Listed below are 9 lead-doped crystals that contain carbon with their density of states near the Fermi level and substitution energy, all calculated in VASP with PBEsol.

| crystal | crystal structure | defect | DOS within 0.4 eV of the Fermi level (states/eV per atom) | substitution energy (eV) |
|---|---|---|---|---|
| TaNbC2 | Pmma | Pb-doped, cell of 32 atoms | 0.4 | 7.879 |
| Zr2HfCN2 | P3m1 | Pb-doped, cell of 24 atoms | 0.2 | 6.727 |
| Al3InC3 | P-6m2 | Pb-doped, cell of 28 atoms | 0.3 | 0.589 |
| Nb2SnC | P6_3/mmc | Pb-doped, cell of 32 atoms | 0.5 | 0.711 |
| Cr2AlC | P6_3/mmc | Pb-doped, cell of 32 atoms | 0.9 | 2.303 |
| Hf2Nb2CN3 | Pm | Pb-doped, cell of 32 atoms | 0.3 | 6.706 |
| Zr3CN2 | P-3m1 | Pb-doped, cell of 24 atoms | 0.2 | 6.747 |
| LiCdC12 | P6/mmm | Pb-doped, cell of 56 atoms | 0.2 | 1.512 |
| HfTiCN | R3m | Pb-doped, cell of 28 atoms | 0.3 | 8.305 |

At 8.305 eV, the substitution energy of Pb-doped HfTiCN is the highest in the table. That of Pb-doped Al3InC3, at 0.589 eV, is the lowest. Sorting the table by density of states near the Fermi level leaves the substitution energy without a clear pattern.